Crystals of space group P3m1: density and formation energy

Here we collect 13 crystals of space group P3m1. For each one the table gives the density and formation energy, calculated with PBE using VASP 6.6.1. A calculated crystal is not always one that can be made. Some of the crystals here exist only on paper, and calculations like these cannot settle the question.

```
crystal      density (g/cm³)  formation energy (eV/atom)
Si3Ge4Pb               4.952                      0.1547
In2PN                  5.431                      0.1017
GaIn3N4                6.498                      0.0063
NiCuSnBi               9.479                     -0.0484
Ni2RuMo3Si3            7.165                     -0.0484
KNa3Au8               10.760                     -0.3360
CrMoN2                 8.003                     -0.4364
Al2GaP2N               3.130                     -0.4592
Ba3As4P2I4             4.158                     -0.4755
Cd6TeSe5               5.365                     -0.5833
ScAlInN3               5.751                     -0.8350
HfTaVN3               11.984                     -1.1745
LuAlO3                 6.809                     -3.1243
```

Sorting by density does not bring any clear order into formation energy for this set. HfTaVN3 comes out on top in density, at 11.984 g/cm³, while Al2GaP2N sits at the bottom with 3.130 g/cm³.